## Debye temperature, electron–phonon coupling constant and product of resistivity and mean free path of crystals of space group Cmmm, computed values

The Debye temperature, electron–phonon coupling constant and product of resistivity and mean free path of the 7 crystals of space group Cmmm in the following table are calculated values, obtained with PBEsol as implemented in the unnamed code.

```
crystal	elastic Debye temperature (K)	electron–phonon coupling λ	resistivity × mean free path (×10⁻¹⁶ Ω m²)
VWSi4	667.19	0.178	16.91
Al3CuRu2	527.99	0.306	15.62
Al3PtRu2	490.18	0.106	15.36
In3Ni2Ag	282.75	0.280	11.63
HfTaMo4	382.41	0.222	8.74
TaMo	326.38	0.341	6.41
TaNb	265.88	1.100	4.16
```

Of all the crystals in the table, VWSi4 shows the highest Debye temperature (667.19 K) and TaNb the lowest (265.88 K). In general, a higher Debye temperature goes along with a larger product of resistivity and mean free path in this set. The tendency does not hold for every pair. HfTaMo4 has the higher Debye temperature (382.41 K against 282.75 K for In3Ni2Ag), yet its product of resistivity and mean free path of 8.74 ×10⁻¹⁶ Ω m² is smaller than that of In3Ni2Ag, at 11.63 ×10⁻¹⁶ Ω m². For the 3 crystals that contain tantalum, the mean Debye temperature comes to 324.89 K, and for the others to 492.03 K.